### Point defects in crystals that contain oxygen: maximum gap near the Fermi level and change in volume per atom

Calculations with PBE in VASP supplied the maximum gap near the Fermi level and change in volume per atom for the 14 point defects in crystals that contain oxygen listed here.

| crystal | crystal structure | defect | max. gap near the Fermi level (eV) | change in volume (%) |
|---|---|---|---|---|
| MgSiO3 | Imm2 | 25% Al | 4.410 | 2.715 |
| MgO | rock salt | F-doped, cell of 54 atoms | 4.146 | 2.070 |
| AlGaO3 | R3c | Zn-doped, cell of 40 atoms | 3.445 | 0.452 |
| NaLiTaNbO6 | R3 | K-doped, cell of 40 atoms | 3.114 | 2.381 |
| ScAlO3 | Cm | 25% Ti | 3.098 | -1.722 |
| HfTiPb2O6 | Amm2 | Nb-doped, cell of 40 atoms | 2.523 | -1.547 |
| NaLiN2O6 | R-3 | Cd-doped, cell of 40 atoms | 2.516 | 4.207 |
| Ta2O5 | Pmmn | 5% F | 2.228 | 0.778 |
| SrTiO3 | P4mm | Y-doped, cell of 30 atoms | 2.158 | -0.708 |
| BaO | rock salt | Sr-doped, cell of 32 atoms | 2.130 | -1.155 |
| NbO2 | I4_1/a | Ta-doped, cell of 24 atoms | 1.521 | 0.056 |
| LaCuSO | P4/nmm | 12.5% As | 1.501 | 1.227 |
| WO3 | Cmcm | Mo-doped, cell of 32 atoms | 1.342 | 0.173 |
| GeO2 | rutile | 25% Ag | 0.457 | 7.591 |

Of all the entries, GeO2 with 25% Ag shows the largest change in volume per atom and ScAlO3 with 25% Ti the smallest: 7.591 % against -1.722 %. Knowing the maximum gap near the Fermi level of one of these crystals says little about its change in volume per atom. Although their maximum gaps near the Fermi level are almost equal (2.523 eV for Nb-doped HfTiPb2O6, 2.516 eV for Cd-doped NaLiN2O6), the two differ markedly in change in volume per atom, at -1.547 % and 4.207 %.